### Calculated elastic constant C44, Fermi velocity, mean nearest-neighbour distance and density of states near the Fermi level of crystals of space group P6/mmm

Here 9 crystals of space group P6/mmm are compared by their elastic constant C44, Fermi velocity, mean nearest-neighbour distance and density of states near the Fermi level, each value calculated with PBE as implemented in GPAW.

| crystal | C44 (GPa) | mean Fermi velocity (×10⁵ m/s) | mean nearest-neighbour distance (Å) | DOS within 0.2 eV of the Fermi level (states/eV per atom) |
|---|---|---|---|---|
| Ag2Hg | 2.52 | 12.2 | 2.8303 | 0.3 |
| TaB2 | 214.73 | 8.6 | 2.0065 | 0.3 |
| NbB2 | 221.28 | 8.2 | 2.0101 | 0.3 |
| Li2Ag | 8.30 | 7.9 | 2.6692 | 0.3 |
| YGa2 | 53.72 | 6.3 | 2.6940 | 0.4 |
| YB2 | 163.05 | 6.0 | 2.1691 | 0.3 |
| BaSi2 | 41.70 | 5.4 | 2.7790 | 0.6 |
| VB2 | 222.00 | 4.8 | 1.9223 | 0.4 |
| Li2La | 11.77 | 3.5 | 3.1420 | 1.1 |

- The elastic constant C44 ranges from 2.52 GPa for Ag2Hg up to 222.00 GPa for VB2.
- Elastic constant C44 and mean nearest-neighbour distance tend to move in opposite directions here, a higher elastic constant C44 mostly coming with a smaller mean nearest-neighbour distance.
- Compare BaSi2 with Li2Ag. With 41.70 GPa against 8.30 GPa, BaSi2 has the higher elastic constant C44, and still its mean nearest-neighbour distance is larger: 2.7790 Å against 2.6692 Å.